For each of 18 crystals of two elements, the maximum zone-centre phonon frequency without LO shift and mean nearest-neighbour distance were calculated using MACE-MPA-0+D3(BJ) as implemented in MACE 0.3.16, and the results are collected in the following table.

| crystal | structure | max. phonon at Γ, no LO shift (cm⁻¹) | mean nearest-neighbour distance (Å) |
|---|---|---|---|
| WSi2 | P6_222 | 453.15 | 2.5319 |
| AlSb | wurtzite | 294.37 | 2.6575 |
| TeO3 | R-3c | 771.39 | 1.9449 |
| Gd2O3 | P-3m1 | 464.49 | 2.3075 |
| MgSe | zinc blende | 265.43 | 2.5687 |
| ZnTe | wurtzite | 180.09 | 2.6503 |
| Bi3Sb5 | R3m | 133.09 | 2.9546 |
| ZnO | wurtzite | 521.27 | 1.9891 |
| B2S3 | P3_121 | 902.83 | 1.8064 |
| WS2 | R3m | 428.41 | 2.4091 |
| InSe | P-6m2 | 223.16 | 2.6603 |
| BeBr2 | Ibam | 603.46 | 2.1946 |
| InTe | P6_3/mmc | 197.09 | 2.8140 |
| BN | wurtzite | 1096.27 | 1.5527 |
| PtS2 | CdI2 type | 324.74 | 2.3984 |
| AlN | zinc blende | 636.05 | 1.8965 |
| CoSi | P2_13 | 441.35 | 2.2967 |
| MgSe | P6_3mc | 330.08 | 2.5676 |

Across the table, the mean nearest-neighbour distance is largest for Bi3Sb5 (2.9546 Å) and smallest for BN (1.5527 Å). Crystals with a higher maximum zone-centre phonon frequency without LO shift generally have a smaller mean nearest-neighbour distance, although the trend is not without exceptions. A comparison of WSi2 and PtS2 runs against this tendency. WSi2 has the higher maximum zone-centre phonon frequency without LO shift of the two (453.15 cm⁻¹ against 324.74 cm⁻¹), while its mean nearest-neighbour distance (2.5319 Å) is larger than that of PtS2 (2.3984 Å).